# Crystals of four elements, density and volume per atom

Calculated density and volume per atom for 13 crystals of four elements (r2SCAN, VASP 6.6.1). The column of mean atomic mass was worked out from the formulae, not calculated.

| crystal | structure | mean atomic mass (u) | density (g/cm³) | volume per atom (Å³) |
|---|---|---|---|---|
| TiAlIrRu | P4mm | 92 | 10.9 | 14.0 |
| Ni2Pt2Si3Ge | Pm | 83 | 10.0 | 13.8 |
| ZrHf2PC | R3m | 98 | 9.5 | 17.2 |
| V2Co3PtSi2 | Pm | 66 | 9.0 | 12.2 |
| Hf2Ti4C3N3 | Cm | 52 | 8.2 | 10.6 |
| Al4NiRhRu2 | Pmm2 | 59 | 7.6 | 12.9 |
| MgCd3Cu2O6 | P3m1 | 49 | 6.0 | 13.6 |
| Al3Ga4Sb3N4 | Cm | 56 | 5.6 | 16.7 |
| GaInSbP | Pmc2_1 | 84 | 5.2 | 27.1 |
| Cs4PdPtC4 | P-3m1 | 88 | 5.0 | 29.5 |
| Cs2AgSbI6 | P4/mmm | 126 | 4.7 | 44.1 |
| RbCd2AsSe | I-4m2 | 93 | 4.6 | 33.8 |
| BaAl2B2O7 | R32 | 27 | 3.0 | 14.9 |

In crystals whose mean atomic mass is higher, the volume per atom is mostly larger. Against the trend, V2Co3PtSi2 has a volume per atom of 12.2 Å³, smaller than the 14.9 Å³ of BaAl2B2O7, even though its mean atomic mass of 66 u is higher than the 27 u of BaAl2B2O7. Cs2AgSbI6 has the largest volume per atom, at 44.1 Å³. Hf2Ti4C3N3 has the smallest, at 10.6 Å³.